Point defects in crystals that contain titanium: calculated change in volume per atom and distance to the site's neighbours

The table lists the change in volume per atom and distance to the site's neighbours of 8 point defects in crystals that contain titanium, calculated with GFN1-xTB in tblite.

```
crystal  crystal structure                      defect  change in volume (%)  mean distance to neighbours (Å)
TiS2              I4_1/amd  Sc-doped, cell of 24 atoms                   0.3                             2.43
Ti8N5                P-4m2   C-doped, cell of 26 atoms                   0.5                             2.11
Ti4GeC3              P-43m  As-doped, cell of 32 atoms                  -2.0                             2.44
HfTi4N5               R-3m                     6.67% C                   0.7                             2.10
Ti3CN2               P-3m1                    16.7% Hf                   2.5                             2.21
Ti6C5N                C2/m  As-doped, cell of 36 atoms                   2.6                             2.37
Ti2O             CdI2 type                     11.1% N                  -0.5                             2.13
TiC               P6_3/mmc   B-doped, cell of 32 atoms                   1.0                             2.15
```

The largest distance to the site's neighbours belongs to As-doped Ti4GeC3 (2.44 Å). The smallest belongs to HfTi4N5 with 6.67% C (2.10 Å). In this table, the distance to the site's neighbours and the change in volume per atom show no clear relation. Sc-doped TiS2 and As-doped Ti4GeC3 have almost the same distance to the site's neighbours (2.43 Å and 2.44 Å) but clearly different change in volume per atom (0.3 % and -2.0 %).